### Formation energy and density across crystals that contain aluminium

This table covers 8 crystals that contain aluminium and gives formation energy and density for each. The values come from SevenNet-l3i5+D3(BJ) calculations run in SevenNet.

```
crystal    structure  formation energy (eV/atom)  density (g/cm³)
Al2GaSb3        Imm2                      −0.087             4.70
ScAlB2N4       P-42m                      −0.933             3.52
LuAlGa2O6         R3                      −2.638             7.08
Al3GaO6           R3                      −2.804             4.60
BaHfAl2O6        R32                      −2.956             7.16
ScAlO3            Cm                      −3.205             3.62
Rb2NaAlF6      Fm-3m                      −3.296             3.83
YAlO3           R-3c                      −3.400             5.34
```

The density of BaHfAl2O6 is the highest here, at 7.16 g/cm³. That of ScAlB2N4 is the lowest, at 3.52 g/cm³. In this table the density neither rises nor falls with the formation energy in any clear way. The mean density is 5.56 g/cm³ for the 5 crystals that contain oxygen, and 4.02 g/cm³ for the rest.